Crystals of space group I-4: band gaps

Here are 9 crystals of space group I-4 together with their band gaps. These values are calculated, not measured: the method is PBEsol, and the program is Quantum ESPRESSO. A relaxation with PBE provided the crystal structures for these calculations. The mean atomic mass listed here follows from the formula and does not depend on the calculations.

| crystal | mean atomic mass (u) | band gap (eV) |
|---|---|---|
| ZnIn2Se4 | 87.3 | 0.862 |
| HfSi5N8 | 30.8 | 3.313 |
| ZrHfSiGeO8 | 41.5 | 4.015 |
| Ag2ReTcO8 | 52.2 | 2.040 |
| SrCaWMoO8 | 44.6 | 3.654 |
| SnSiO4 | 35.1 | 3.160 |
| Cu2HgSiS4 | 60.5 | 0.531 |
| ZnAl2Se4 | 62.2 | 2.021 |
| ZnAlInSe4 | 74.7 | 1.364 |

Of all the crystals listed, ZrHfSiGeO8 has the largest band gap, 4.015 eV, while Cu2HgSiS4 has the smallest, 0.531 eV. Here the two properties run against each other: where the mean atomic mass is higher, the band gap is usually smaller. Compare ZrHfSiGeO8 and HfSi5N8. ZrHfSiGeO8 has the higher mean atomic mass, 41.5 u against 30.8 u. But its band gap, 4.015 eV, is larger than the 3.313 eV of HfSi5N8. The mean band gap is 3.217 eV for the 4 crystals that contain oxygen and 1.618 eV for those that do not.